# Computed volume per atom, Fermi velocity and density of states near the Fermi level for a set of crystals that contain aluminium

This table collects the calculated volume per atom, Fermi velocity and density of states near the Fermi level of 17 crystals that contain aluminium. VASP 6.6.1 serves for all calculations, which use optB88-vdW.

```
crystal,volume per atom (Å³),mean Fermi velocity (×10⁵ m/s),DOS within 0.2 eV of the Fermi level (states/eV per atom)
Al2CuIr (P4/mmm),13.5,7.071,0.276
AlCuAg (P3m1),15.2,9.448,0.310
Al3Cu (C2/m),15.2,11.335,0.334
AlCu (CsCl type),13.4,9.329,0.343
LiAl2Rh (Heusler),13.7,8.170,0.374
AlNi (R-3m),12.6,6.573,0.389
Al2Pt (antifluorite),17.5,9.910,0.397
ZrAl3 (Cu3Au type),17.3,6.955,0.459
AlW (P4/mmm),15.5,7.557,0.555
AlNi2Ag (F-43m),13.2,5.713,0.574
TiAl3 (Cu3Au type),15.7,5.064,0.597
AlGaCo2 (Heusler),11.7,2.717,0.628
Cr2Al (I4/mmm),12.5,2.759,0.854
AlGaRu2 (Heusler),13.7,4.878,0.862
TiAlRu2 (Heusler),14.1,3.357,0.893
TiAl (P4/mmm),16.1,3.638,0.907
HfAlPd (half-Heusler),19.8,1.494,1.791
```

The entries do not reveal a consistent dependence of the density of states near the Fermi level on the volume per atom. The volume per atom ranges from 11.7 Å³ for AlGaCo2 to 19.8 Å³ for HfAlPd.